# Ionisation energy, minimum direct gap and electron affinity across a set of films with (110) faces

Below are ionisation energy, minimum direct gap and electron affinity for 10 films with (110) faces. Every value is a calculated result. The calculations used PBEsol and were run in VASP. Before these calculations, the structures had been relaxed with PBE.

```
crystal        crystal structure                    film  ionisation energy (eV)  minimum direct gap (eV)  electron affinity (eV)
CsH(110)               CsCl type                   5.4 Å                   2.857                     2.65                     0.7
C(110)                   diamond         8.8 Å, H-capped                   3.116                     2.15                     1.0
CsCl(110)              rock salt                   7.5 Å                   5.307                     3.89                     1.4
Rb2KScH6(110)              Fm-3m                   6.5 Å                   4.402                     2.87                     1.5
CsAu(110)              CsCl type                   6.2 Å                   3.872                     1.91                     2.1
TlAs(110)                      –  9 Å, As at the surface                   4.714                     0.26                     4.5
InAs(110)            zinc blende                  17.5 Å                   4.844                     0.29                     4.6
BSb(110)                       –  8 Å, Sb at the surface                   4.818                     0.91                     4.6
GeSe2(110)                 I-42d                  12.9 Å                   6.133                     1.44                     4.7
Cd2As2O7(110)               C2/m                  16.7 Å                   7.293                     1.82                     5.7
```

As a rule, the electron affinity is smaller in crystals whose minimum direct gap is larger. Cd2As2O7(110) and TlAs(110) are an example of an exception. Although the minimum direct gap of Cd2As2O7(110) is larger, at 1.82 eV against 0.26 eV, its electron affinity is larger, at 5.7 eV against 4.5 eV.